Calculated band gap, surface energy, mean nearest-neighbour distance and electron affinity are given for 13 films that contain oxygen, using r2SCAN as implemented in VASP 6.6.1.

```
crystal        crystal structure    film  band gap (eV)  surface energy (J/m²)  mean nearest-neighbour distance (Å)  electron affinity (eV)
CsClO3(11-20)                R3m  12.7 Å          5.844                  0.183                                1.824                     0.8
LaLuO3(010)               P2_1/m   5.6 Å          2.772                  1.345                                2.185                     1.1
La2O3(0001)                P-3m1  18.1 Å          4.365                  0.800                                2.431                     1.3
MgO(110)               rock salt   8.8 Å          2.661                  2.508                                2.026                     2.2
SiO2(100)               I4_1/amd   5.3 Å          4.848                  1.439                                1.679                     2.3
ZrO2(110)               I4_1/amd   5.7 Å          4.406                  1.560                                1.969                     2.5
YCrO3(001)                  Pnma   7.8 Å          1.271                  1.804                                2.003                     3.3
ZrHfO4(010)                   Pc  15.1 Å          3.979                  2.036                                2.061                     3.4
TiO2(001)                 rutile   4.4 Å          1.740                  2.255                                1.869                     3.9
Zn2AgBO4(100)              I-42m   4.7 Å          1.494                  1.428                                1.714                     5.0
SnO2(0001)                P3_221   6.3 Å          1.850                  1.037                                1.974                     6.2
MgSb2O6(100)            P4_2/mnm   9.4 Å          2.297                  1.514                                1.959                     6.3
PbO2(110)                 rutile   7.1 Å          0.662                  0.753                                2.126                     7.3
```

Among all entries, CsClO3(11-20) has the largest band gap at 5.844 eV, while PbO2(110) has the smallest at 0.662 eV. The data show a tendency for electron affinity to be smaller where band gap is larger. For MgSb2O6(100) and YCrO3(001), the trend is reversed: 2.297 eV against 1.271 eV in band gap, but 6.3 eV against 3.3 eV in electron affinity, so the electron affinity of MgSb2O6(100) is larger.